We calculated the minimum direct gaps of 9 crystals that contain aluminium with G0W0@HSE06, using VASP 6.6.1. The results are listed below. The crystal structures were relaxed with HSE06 before these calculations. The mean atomic mass was obtained from the formula and is not an output of the runs.

```
crystal    structure  mean atomic mass (u)  minimum direct gap (eV)
Al2O3           R-3c                  20.4                    9.688
NbAlO4          C2/m                  30.6                    6.482
AlBN2            R3m                  16.5                    6.144
ScAlGa2O6       C2/m                  30.7                    4.312
ScAlIn2O6       C2/m                  39.8                    3.674
Sc2AlN3         C2/c                  26.5                    2.990
Al3GaP4         Amm2                  34.3                    2.604
Al4InSb4P        I-4                  74.1                    2.164
Al2Ru           Fddd                  51.7                    1.697
```

Al2O3 has the largest minimum direct gap in the table, 9.688 eV, and Al2Ru has the smallest minimum direct gap, 1.697 eV. There is a tendency for the minimum direct gap to be smaller when the mean atomic mass is higher. ScAlGa2O6 and Sc2AlN3 run counter to this tendency. The mean atomic mass of ScAlGa2O6 (30.7 u) exceeds that of Sc2AlN3 (26.5 u), whereas the minimum direct gap of ScAlGa2O6 (4.312 eV) is larger than that of Sc2AlN3 (2.990 eV). For the 4 entries that contain oxygen, the mean minimum direct gap comes to 6.039 eV. The other entries average 3.120 eV.